Band gaps for a set of crystals of space group P4/mmm that contain oxygen

Using VASP with r2SCAN+rVV10, we calculated the band gaps of 10 crystals of space group P4/mmm that contain oxygen. Here are the numbers. We took structures that had already been relaxed with r2SCAN. The mean atomic mass column is derived from the formula alone and is not part of the computed results. Whether all of these crystals can be made is not something these calculations show, and a few exist only on paper.

```
crystal     mean atomic mass (u)  band gap (eV)
HfSnPb2O6                  80.76            2.9
Ge2SnO3                    51.99            0.0
ZrSnPb2O6                  72.03            2.8
La2YAl3O9                  39.44            3.7
BaCaTa2O6                  63.53            0.0
La2TiPbO6                  62.89            0.0
TiSnPb2O6                  67.70            2.2
LaTiAl2O6                  33.67            0.0
Sr3Ti2RuO9                 40.24            0.0
KLaZr2O6                   45.64            3.6
```

Comparing the band gap with the mean atomic mass across the table shows no clear pattern. If we take only the 4 crystals that contain titanium, the mean band gap is 0.6 eV. For the rest it is 2.2 eV. Going down the group in the series TiSnPb2O6 2.2 eV, ZrSnPb2O6 2.8 eV, HfSnPb2O6 2.9 eV, the band gap increases at every step.